Below are 11 films that contain nickel with their surface energy and mean nearest-neighbour distance. We computed them with SevenNet-0, using SevenNet.

| crystal | crystal structure | film | surface energy (J/m²) | mean nearest-neighbour distance (Å) |
|---|---|---|---|---|
| FeNi3(100) | I4/mmm | 5.2 Å | 2.0 | 2.47 |
| FeCoNi(11-20) | P3m1 | 6.1 Å | 2.0 | 2.40 |
| Ni2B(101) | I4/mcm | 6.5 Å | 1.9 | 2.01 |
| LuNi4As2(001) | P4_2/mnm | 3.7 Å | 1.6 | 2.43 |
| AlNiAg(110) | I4mm | 10.6 Å | 1.3 | 2.49 |
| CoNiSi4(001) | C2/m | 6.4 Å | 1.3 | 2.27 |
| In3Ni2(10-10) | P-3m1 | 3.8 Å | 1.0 | 2.56 |
| CoNiSi2(110) | Pmm2 | 8.6 Å | 0.9 | 2.30 |
| NiSi2(110) | fluorite | 11.5 Å | 0.8 | 2.31 |
| ScNi2Sb(110) | Heusler | 4.4 Å | 0.7 | 2.50 |
| NiS(10-10) | NiAs type | 9.0 Å | 0.1 | 2.28 |

With 2.30 Å and 2.28 Å, CoNiSi2(110) and NiS(10-10) are nearly equal in mean nearest-neighbour distance. Their surface energy is not: 0.9 J/m² versus 0.1 J/m². Sorted by mean nearest-neighbour distance, the crystals show no clear pattern in surface energy.